## Table of surface energy and mean nearest-neighbour distance for films that contain niobium

Here we collect calculated surface energy and mean nearest-neighbour distance for 6 films that contain niobium. The calculations used SevenNet-l3i5 and were run in SevenNet 0.13.0.

```
crystal           crystal structure    film  surface energy (J/m²)  mean nearest-neighbour distance (Å)
TaNb4Mo5(110)                P4/mmm   6.8 Å                   2.24                                 2.75
NbP(11-20)                  WC type   9.9 Å                   2.10                                 2.52
Ti2NbCN2(001)                  Immm  13.7 Å                   2.09                                 2.13
Nb3VN4(11-20)                 P-6m2   4.4 Å                   1.56                                 2.02
Ba2LaNbO6(010)                 C2/m   9.2 Å                   0.99                                 2.18
Li2NbBiO6(11-20)                R-3   5.2 Å                   0.73                                 1.97
```

TaNb4Mo5(110) has the highest surface energy in the table (2.24 J/m²), and Li2NbBiO6(11-20) the lowest (0.73 J/m²). The mean nearest-neighbour distance and the surface energy tend to go together in this table: a larger mean nearest-neighbour distance usually comes with a higher surface energy. The trend does not hold for Ba2LaNbO6(010) and Ti2NbCN2(001). The mean nearest-neighbour distance is 2.18 Å for Ba2LaNbO6(010) and 2.13 Å for Ti2NbCN2(001), while the surface energy is 0.99 J/m² and 2.09 J/m² respectively, so the surface energy of Ba2LaNbO6(010) is lower.